### Calculated lattice parameter b, volume per atom and lattice parameter c: crystals of space group Pm

Each row is one of 6 crystals of space group Pm, with its lattice parameter b, volume per atom and lattice parameter c as calculated with revPBE+D3(BJ) in SIESTA 5.4.2.

```
crystal       b (Å)  volume per atom (Å³)   c (Å)
Cd5HgTe3S3    4.400                 29.34  10.658
Cd5HgTe2SeS3  4.347                 28.47  10.552
Cd5HgTeSe2S3  4.294                 27.66  10.470
Cd5HgSe3S3    4.245                 26.88  10.369
AlInSbAs      4.321                 28.58   7.501
Al2In2Sb2AsP  4.272                 27.71   7.440
```

There's a trend here: go to a larger volume per atom and the lattice parameter b tends to be larger too. Not every pair fits. With 28.58 Å³, AlInSbAs has a larger volume per atom than Cd5HgTe2SeS3 (28.47 Å³), and still its lattice parameter b of 4.321 Å is smaller than that of Cd5HgTe2SeS3, 4.347 Å.